### Computed volume per atom and band gap for crystals of space group R3m that contain nitrogen

All values in the table were calculated with rVV10 using VASP 6.6.1. They cover the volume per atom and band gap of 11 crystals of space group R3m that contain nitrogen.

```
crystal      volume per atom (Å³)  band gap (eV)
BN                           9.02           4.08
Ge2SiN4                      9.97           1.72
SiGe4SnN8                   10.87           1.02
Ge2SnN4                     11.84           0.32
Al2GaIn2N5                  13.15           0.60
HfVN2                       13.19           0.00
HfTiN2                      13.69           0.00
ScAl2In2N5                  13.73           0.94
ZrHfN2                      15.34           0.00
AlGaSbN                     19.75           0.00
Au2Bi2PNCl2                 24.97           0.00
```

Crystals with a larger volume per atom tend to have a smaller band gap. Compare ScAl2In2N5 and Ge2SnN4: volume per atom 13.73 Å³ and 11.84 Å³, band gap 0.94 eV and 0.32 eV. Despite the larger volume per atom, ScAl2In2N5 has the larger band gap.